# Crystals of space group R3m: band gap, effective electron mass and mean nearest-neighbour distance

Below are the band gap, effective electron mass and mean nearest-neighbour distance of 9 crystals of space group R3m. They come from vdW-DF-cx calculations in SIESTA.

```
crystal   band gap (eV)  electron mass (mₑ)  mean nearest-neighbour distance (Å)
AlCdSbSe           0.53               0.081                                 2.57
AlInAs2            0.49               0.042                                 2.52
MgHgS2             0.84               0.107                                 2.50
Mg5SeS4            2.85               0.244                                 2.49
MgZnSeS            2.01               0.157                                 2.41
Al2AsP             1.33               0.324                                 2.41
AlCuAsCl           1.36               0.202                                 2.36
BaTiO3             2.24               0.901                                 2.07
ScInH2F2           0.67               0.297                                 2.04
```

In most cases, a larger effective electron mass goes with a smaller mean nearest-neighbour distance. An exception is Mg5SeS4. Its effective electron mass of 0.244 mₑ is larger than the 0.157 mₑ of MgZnSeS. Its mean nearest-neighbour distance of 2.49 Å is larger than the 2.41 Å of MgZnSeS. AlCdSbSe has the largest mean nearest-neighbour distance, 2.57 Å. ScInH2F2 has the smallest mean nearest-neighbour distance, 2.04 Å.